Calculated maximum gap near the Fermi level and maximum shift of a host atom of point defects in crystals that contain tellurium

The following table gives calculated maximum gap near the Fermi level and maximum shift of a host atom for 6 point defects in crystals that contain tellurium. The calculations used rev-vdW-DF2 as implemented in Quantum ESPRESSO.

```json
[
  {"crystal": "WMoTe4", "crystal structure": "Pmma", "defect": "Mo-on-W antisite, cell of 24 atoms", "max. gap near the Fermi level (eV)": 0.69, "max. shift of a host atom (Å)": 0.005},
  {"crystal": "GeBi3SbTe7", "crystal structure": "P3m1", "defect": "Sb-on-Bi antisite (site 3 of 3), cell of 36 atoms", "max. gap near the Fermi level (eV)": 0.34, "max. shift of a host atom (Å)": 0.068},
  {"crystal": "Mo2TeSe3", "crystal structure": "P3m1", "defect": "Se-on-Te antisite, cell of 24 atoms", "max. gap near the Fermi level (eV)": 0.70, "max. shift of a host atom (Å)": 0.035},
  {"crystal": "Sc2Ge2Te5", "crystal structure": "P-3m1", "defect": "O interstitial, cell of 37 atoms", "max. gap near the Fermi level (eV)": 0.75, "max. shift of a host atom (Å)": 1.298},
  {"crystal": "WMo3Te6Se2", "crystal structure": "Pmm2", "defect": "H interstitial, cell of 25 atoms", "max. gap near the Fermi level (eV)": 0.51, "max. shift of a host atom (Å)": 0.077},
  {"crystal": "MoTeSe", "crystal structure": "P-6m2", "defect": "Te-on-Se antisite, cell of 24 atoms", "max. gap near the Fermi level (eV)": 0.63, "max. shift of a host atom (Å)": 0.051}
]
```

The table shows no clear relation between the maximum shift of a host atom and the maximum gap near the Fermi level. Among the crystals listed, the O interstitial in Sc2Ge2Te5 has the largest maximum shift of a host atom, at 1.298 Å, and the Mo-on-W antisite in WMoTe4 the smallest maximum shift of a host atom, at 0.005 Å.